Survey of mean nearest-neighbour distance, surface energy and work function in films with (010) faces that contain arsenic

The table below lists the mean nearest-neighbour distance, surface energy and work function of 14 films with (010) faces that contain arsenic, all calculated with PBE in VASP.

```
crystal,crystal structure,film,mean nearest-neighbour distance (Å),surface energy (J/m²),work function (eV)
Ta2AsP(010),Imm2,5.1 Å,2.50,2.568,4.509
Nb2AsP(010),Cm,8.5 Å,2.50,2.412,4.453
Mo2AsP(010),Pmc2_1,19.2 Å,2.46,2.158,3.515
TiAlAs(010),Fdd2,6.7 Å,2.62,1.496,3.938
GaNi2As(010),Pmc2_1,11.6 Å,2.34,1.242,4.537
B2AsN(010),C2/m,3.9 Å,1.55,1.126,4.845
MoAsP(010),Cmc2_1,17.3 Å,2.38,0.951,4.739
CoNiAs2(010),Pnnm,12.5 Å,2.35,0.824,4.869
RuAs4(010),P2_1/c,5.1 Å,2.44,0.639,4.467
AlGa2As2N(010),Imm2,5.7 Å,2.20,0.614,4.477
CoAs(010),Pnma,3.5 Å,2.33,0.600,4.915
InAs(010),rock salt,10.2 Å,2.80,0.469,4.519
Cs2ZrAsP(010),Immm,10.7 Å,2.95,0.227,2.834
As2Te2S(010),C2/m,5.8 Å,2.46,0.193,4.641
```

Among these crystals, CoAs(010) has the largest work function, at 4.915 eV, while Cs2ZrAsP(010) has the smallest work function, at 2.834 eV. On the whole, the mean nearest-neighbour distance and the work function run against each other: where the mean nearest-neighbour distance is larger, the work function tends to be smaller. Compare InAs(010) with Mo2AsP(010): the mean nearest-neighbour distance is larger for InAs(010) (2.80 Å against 2.46 Å), while the work function is larger (4.519 eV against 3.515 eV). MoAsP(010) does not follow the tendency either. Its mean nearest-neighbour distance of 2.38 Å is larger than the 2.20 Å of AlGa2As2N(010), while its work function of 4.739 eV is larger than that of AlGa2As2N(010), which is 4.477 eV.